# Formation energy, density and mean nearest-neighbour distance of crystals that contain vanadium

The table covers 11 crystals that contain vanadium. Its columns give the formation energy, density and mean nearest-neighbour distance, computed with PBEsol in Quantum ESPRESSO.

| crystal | formation energy (eV/atom) | density (g/cm³) | mean nearest-neighbour distance (Å) |
|---|---|---|---|
| LaYV2O8 (I-4m2) | -3.10 | 4.5 | 1.8193 |
| V3B2C (Amm2) | -0.33 | 5.4 | 1.8681 |
| LiVF4 (I4_1md) | -2.95 | 3.5 | 1.9162 |
| Nb2VC3 (Immm) | -0.55 | 7.3 | 2.1496 |
| V3Ni (Pm-3n) | -0.17 | 7.2 | 2.3718 |
| VGaNi2 (Heusler) | -0.31 | 8.4 | 2.4773 |
| Ti2NbVPdSi3 (Pmmm) | -0.54 | 6.3 | 2.5738 |
| VMo (Cmmm) | -0.10 | 8.7 | 2.5960 |
| Sc2V2NiCu (P4/mmm) | 0.02 | 5.8 | 2.6466 |
| Nb7V (I4/mmm) | 0.02 | 8.6 | 2.7898 |
| Ti7V (P-6m2) | 0.07 | 4.9 | 2.7944 |

Crystals with a larger mean nearest-neighbour distance tend to have a higher formation energy as well. The rule is not strict. Nb2VC3 is an exception. Its mean nearest-neighbour distance is larger than that of V3B2C (2.1496 Å against 1.8681 Å). Yet its formation energy is lower: -0.55 eV/atom against -0.33 eV/atom. The formation energy ranges from -3.10 eV/atom for LaYV2O8 to 0.07 eV/atom for Ti7V.

These results say nothing about whether each crystal can actually be made. Some of them exist only on paper.